In this table you will find 11 crystals that contain molybdenum. I computed their elastic constant C33 and Young's modulus with PET-OMat-S, running UPET 0.3.1.

\begin{tabular}{lrrr}
\hline
crystal & structure & C33 (GPa) & Young's modulus (GPa) \\
\hline
MoO3 & P4/nmm & 51.2 & 147.8 \\
Ti3Al2Mo3 & R32 & 217.9 & 162.8 \\
TiTaMo2 & P4/mmm & 264.4 & 60.7 \\
Cr4MoAs4C & P3m1 & 296.5 & 243.2 \\
TiFe2Mo & P4/mmm & 313.5 & 227.1 \\
NbRu6Mo & P4/mmm & 371.9 & 328.5 \\
Al2Mo & P6/mmm & 380.4 & 184.9 \\
TaAlW5Mo & R3m & 412.6 & 242.4 \\
ZrNb2MoN4 & P3m1 & 568.4 & 383.5 \\
ZrMo2N3 & P6\_322 & 624.1 & 386.9 \\
TiMoN2 & P-3m1 & 624.2 & 454.4 \\
\hline
\end{tabular}

The elastic constant C33 ranges from 51.2 GPa for MoO3 up to 624.2 GPa for TiMoN2. On the whole, crystals with a higher Young's modulus also have a higher elastic constant C33, though the rule is not strict.

I would point to Cr4MoAs4C and Al2Mo as a case that goes against this. Although Cr4MoAs4C has the higher Young's modulus (243.2 GPa, compared with 184.9 GPa), its elastic constant C33 (296.5 GPa) is lower than that of Al2Mo (380.4 GPa). Here is another case that does not fit. Compared with TaAlW5Mo, NbRu6Mo has the higher Young's modulus, 328.5 GPa against 242.4 GPa, and still its elastic constant C33 is lower: 371.9 GPa as opposed to 412.6 GPa.